Calculated density and volume per atom of crystals of space group Pm

We report here the density and volume per atom of 16 crystals of space group Pm, as calculated at the rev-vdW-DF2 level in Quantum ESPRESSO 7.5. Mean atomic masses were computed from the chemical formulae and do not depend on the calculations.

```
crystal,mean atomic mass (u),density (g/cm³),volume per atom (Å³)
Ge8Te2Se3S3,73.1,5.104,23.8
GeSnPb2S4,91.7,6.262,24.3
Ge3SnTe2S2,82.0,5.253,25.9
Ge3SnSe3S,75.7,5.264,23.9
WMo3Te7S,116.4,7.768,24.9
Ge2BiSb3Te8,124.3,6.553,31.5
ZrTeS2,70.7,4.988,23.5
Ge2Sn2TeSe3,93.4,5.747,27.0
SnPbI2Br2,123.3,5.352,38.2
GeSnTeSe,99.5,5.946,27.8
Al3B5N8,15.4,2.390,10.7
Bi3SbTe6,151.4,7.336,34.3
Ge2SeS,64.1,4.779,22.3
MoTeSe,100.8,7.223,23.2
Ge8Se7S,72.9,5.208,23.2
Sn4Se3S,93.0,5.763,26.8
```

The highest density in the table is that of WMo3Te7S (7.768 g/cm³), and the lowest is that of Al3B5N8 (2.390 g/cm³). Broadly speaking, the density follows the mean atomic mass: where one is higher, the other is usually higher. The comparison of SnPbI2Br2 with GeSnPb2S4 runs counter to this trend. Although SnPbI2Br2 has the higher mean atomic mass of the two (123.3 u against 91.7 u), its density is lower (5.352 g/cm³ against 6.262 g/cm³). Of SnPbI2Br2 and GeSnPb2S4, the former has the heavier atoms yet is less dense. The difference lies in the volume per atom, which is 38.2 Å³ for SnPbI2Br2 and 24.3 Å³ for GeSnPb2S4. Crystals that contain tellurium, of which there are 9, show a mean density of 6.213 g/cm³, against 5.003 g/cm³ for the rest of the table.